**Computed values of maximum shift of a host atom and defect formation energy for point defects in crystals that contain selenium**

Listed below are 15 point defects in crystals that contain selenium with their maximum shift of a host atom and defect formation energy. The values were calculated in UPET at the PET-OMat-S+D3(BJ) level.

| crystal | crystal structure | defect | max. shift of a host atom (Å) | defect formation energy (eV) |
|---|---|---|---|---|
| BiSb3Te5Se | Cm | Li interstitial, cell of 31 atoms | 0.12 | -1.1 |
| GaSe | P-6m2 | Li interstitial, −0.75% biaxial strain in the (0001) plane, cell of 33 atoms | 0.16 | -1.1 |
| SeS2 | C2 | S-on-Se antisite, cell of 24 atoms | 0.09 | -0.1 |
| MoSeS | P-6m2 | Se-on-S antisite, cell of 24 atoms | 0.03 | 0.5 |
| Hf3Se2S4 | P-3m1 | Se-on-S antisite (site 1 of 2), cell of 36 atoms | 0.04 | 0.6 |
| HfSeS | Pm | Se-on-S antisite (site 3 of 4), cell of 24 atoms | 0.03 | 0.6 |
| TiSn2Se2S4 | P-3m1 | S vacancy (next to 3 Sn), cell of 35 atoms | 0.09 | 2.1 |
| In4Se3S | P3m1 | Se vacancy (site 2 of 3), cell of 31 atoms | 0.30 | 2.3 |
| Ga2CdSe4 | I-4 | Se vacancy, +3% biaxial strain in the (001) plane, cell of 34 atoms | 0.65 | 2.4 |
| Cd2TeSe | P3m1 | Te vacancy, +1.5% biaxial strain in the (0001) plane, cell of 35 atoms | 0.77 | 2.5 |
| MgZn5Se3S3 | P3m1 | Zn vacancy (site 4 of 5), cell of 35 atoms | 0.18 | 3.1 |
| Mo2TeSe3 | P3m1 | Te interstitial, cell of 25 atoms | 2.82 | 3.4 |
| WMoSe2S2 | P3m1 | S vacancy (site 1 of 4), cell of 35 atoms | 0.15 | 3.5 |
| Hf3SeS5 | Cm | S vacancy (site 3 of 5), cell of 26 atoms | 0.27 | 3.7 |
| Hf5Se3S7 | P3m1 | Hf vacancy (site 3 of 5), cell of 44 atoms | 1.87 | 6.7 |

Crystals with a larger maximum shift of a host atom mostly had a higher defect formation energy as well. The Li interstitial in BiSb3Te5Se and the Se-on-S antisite in HfSeS went against this. With a maximum shift of a host atom of 0.12 Å, the Li interstitial in BiSb3Te5Se exceeded the Se-on-S antisite in HfSeS, at 0.03 Å, yet the defect formation energy of the Li interstitial in BiSb3Te5Se was -1.1 eV and thus lower than the 0.6 eV of the Se-on-S antisite in HfSeS. Another exception concerned the Li interstitial in GaSe and the Se-on-S antisite in Hf3Se2S4. Although the Li interstitial in GaSe had the larger maximum shift of a host atom, at 0.16 Å against 0.04 Å, its defect formation energy was lower, at -1.1 eV against 0.6 eV for the Se-on-S antisite in Hf3Se2S4.

The defects were neutral, and their energies were for atoms exchanged with the pure elements.